### Films that contain fluorine and their band gap, surface energy and electron affinity

We calculated band gap, surface energy and electron affinity for 7 films that contain fluorine with LDA, using Quantum ESPRESSO, and put the results in the table below.

| crystal | crystal structure | film | band gap (eV) | surface energy (J/m²) | electron affinity (eV) |
|---|---|---|---|---|---|
| BaCuTeF(100) | P4/nmm | 8.6 Å | 1.28 | 0.492 | 2.18 |
| ZnHgF4(100) | Cmmm | 10.5 Å | 1.29 | 0.474 | 6.65 |
| PbClF(100) | P4/nmm | 4.0 Å | 3.65 | 0.346 | 3.47 |
| MgZnF4(100) | Cmmm | 12.9 Å | 4.49 | 0.713 | 4.80 |
| NaF(001) | rock salt | 4.5 Å | 5.84 | 0.396 | 1.33 |
| Cs2NaScF6(110) | Fm-3m | 9.1 Å | 6.02 | 0.485 | 2.04 |
| Cs2ZrF6(10-10) | P-3m1 | 21.4 Å | 6.86 | 0.239 | 0.80 |

Cs2ZrF6(10-10) has the largest band gap here, 6.86 eV. At the other end is BaCuTeF(100), with 1.28 eV. Crystals with a larger electron affinity mostly have a smaller band gap. It doesn't hold for MgZnF4(100) compared with BaCuTeF(100). Its electron affinity is larger (4.80 eV against 2.18 eV), yet its band gap, at 4.49 eV, is larger than that of BaCuTeF(100), at 1.28 eV.